We calculated density, volume per atom, maximum zone-centre phonon frequency without LO shift and band gap for 6 elemental crystals with SCC-DFTB. DFTB+ was used for all runs. The results are listed below.

| crystal | structure | density (g/cm³) | volume per atom (Å³) | max. phonon at Γ, no LO shift (cm⁻¹) | band gap (eV) |
|---|---|---|---|---|---|
| C | diamond | 3.543 | 5.629 | 1402 | 6.9 |
| Si | Cmcm | 2.121 | 21.989 | 523 | 1.5 |
| Si | P6_3/mmc | 2.290 | 20.368 | 508 | 1.3 |
| Si | diamond | 2.293 | 20.340 | 505 | 1.3 |
| Si | R-3 | 2.567 | 18.165 | 484 | 0.7 |
| Si | Ia-3 | 2.519 | 18.517 | 468 | 0.0 |

The order by density is the exact reverse of the order by volume per atom, with no exception. For C the density is 3.543 g/cm³, the highest value here. For Si (Cmcm) it is 2.121 g/cm³, the lowest value.